## The maximum shift of a host atom and defect formation energy of point defects in crystals that contain tantalum

The values in the table come from rev-vdW-DF2 calculations in CP2K 2026.2 and give the maximum shift of a host atom and defect formation energy of 7 point defects in crystals that contain tantalum.

```json
[
  {"crystal": "TaWS4", "crystal structure": "P-6m2", "defect": "Ta vacancy, cell of 23 atoms", "max. shift of a host atom (Å)": 0.074, "defect formation energy (eV)": 5.42},
  {"crystal": "TaWSe2S2", "crystal structure": "P-6m2", "defect": "S-on-W antisite, cell of 24 atoms", "max. shift of a host atom (Å)": 0.098, "defect formation energy (eV)": 4.82},
  {"crystal": "Ta2ReWS8", "crystal structure": "Pmm2", "defect": "Ta vacancy (site 2 of 2), cell of 23 atoms", "max. shift of a host atom (Å)": 0.096, "defect formation energy (eV)": 7.22},
  {"crystal": "TaS2", "crystal structure": "P6_3/mmc", "defect": "Ta vacancy, cell of 23 atoms", "max. shift of a host atom (Å)": 0.070, "defect formation energy (eV)": 5.50},
  {"crystal": "TaWTe4", "crystal structure": "P-6m2", "defect": "Ta-on-W antisite, cell of 24 atoms", "max. shift of a host atom (Å)": 0.031, "defect formation energy (eV)": -0.94},
  {"crystal": "TaMoSe2S2", "crystal structure": "P-6m2", "defect": "Ta interstitial, cell of 25 atoms", "max. shift of a host atom (Å)": 0.162, "defect formation energy (eV)": 0.47},
  {"crystal": "TaMoS4", "crystal structure": "P-6m2", "defect": "Cu interstitial, cell of 25 atoms", "max. shift of a host atom (Å)": 0.214, "defect formation energy (eV)": 0.33}
]
```

Across the table, the defect formation energy gives no clear indication of the maximum shift of a host atom. The defect formation energy is highest for the Ta vacancy in Ta2ReWS8, at 7.22 eV, and lowest for the Ta-on-W antisite in TaWTe4, at −0.94 eV.